For 9 films that contain manganese, the maximum atomic spin moment, ionisation energy and electron affinity given here were computed at the PBEsol level using Quantum ESPRESSO.

```
crystal         crystal structure    film  max. spin moment of an atom (μB)  ionisation energy (eV)  electron affinity (eV)
MnO2(001)                    Pnma   9.3 Å                             2.387                    6.40                   6.094
MnZnCl2F2(100)               Cmmm  10.2 Å                             3.929                    5.96                   5.181
MnWO4(001)                   P2/c   7.5 Å                             3.909                    5.25                   4.508
MnSeO3(100)                  Pnma   9.0 Å                             4.001                    5.19                   4.461
MnCd2S3(010)                 Imm2  18.1 Å                             4.003                    5.06                   4.452
MnHgSeS(11-20)               P3m1   4.1 Å                             3.984                    4.95                   4.416
MnTe(11-20)              wurtzite   4.4 Å                             4.337                    4.78                   4.364
Na2MnCl4(010)                Pbam  11.7 Å                             4.269                    5.31                   3.393
K2MnF4(001)                I4/mmm   6.6 Å                             4.108                    2.00                   1.138
```

- The largest maximum atomic spin moment in the table belongs to MnTe(11-20) (4.337 μB), and the smallest to MnO2(001) (2.387 μB).
- Crystals with a larger maximum atomic spin moment tend to have a smaller electron affinity, although the trend is not without exceptions.
- MnTe(11-20) and K2MnF4(001) run counter to this tendency. MnTe(11-20) has the larger maximum atomic spin moment of the two, 4.337 μB against 4.108 μB, but a larger electron affinity, 4.364 eV against 1.138 eV.
- Of the crystals in the table, 3 contain oxygen. Their mean maximum atomic spin moment is 3.432 μB, while that of the rest is 4.105 μB.